Calculated layer spacing and minimum direct gap of sheets that contain chlorine

The data set covers 9 sheets that contain chlorine. For each of them it gives the layer spacing and minimum direct gap, calculated with rev-vdW-DF2 using Quantum ESPRESSO.

```
crystal                             form  layer spacing (Å)  minimum direct gap (eV)
ZnGeCl6                         2 layers              5.816                    2.315
CdSiCl6                         2 layers              5.694                    3.642
PbCl2      parallel, Cl over a deeper Cl              5.757                    3.178
ZrNCl                           2 layers              9.241                    2.111
CdCl2            turned 180°, Cl over Cd              5.868                    3.567
Ge2NCl                          2 layers             10.133                    1.154
AgPb4ClO4                       2 layers              6.298                    2.615
CaCl2                           3 layers              5.718                    5.644
MgCl2                           4 layers              5.834                    5.553
```

A larger layer spacing usually comes with a smaller minimum direct gap in this table, with some exceptions. Not every pair follows this. CdCl2 has a larger layer spacing than ZnGeCl6, 5.868 Å against 5.816 Å, yet its minimum direct gap is larger: 3.567 eV against 2.315 eV. In the comparison of MgCl2 with PbCl2, the tendency breaks down as well. The layer spacing is larger for MgCl2 (5.834 Å) than for PbCl2 (5.757 Å), but the minimum direct gap of MgCl2, 5.553 eV, is larger than the 3.178 eV found for PbCl2.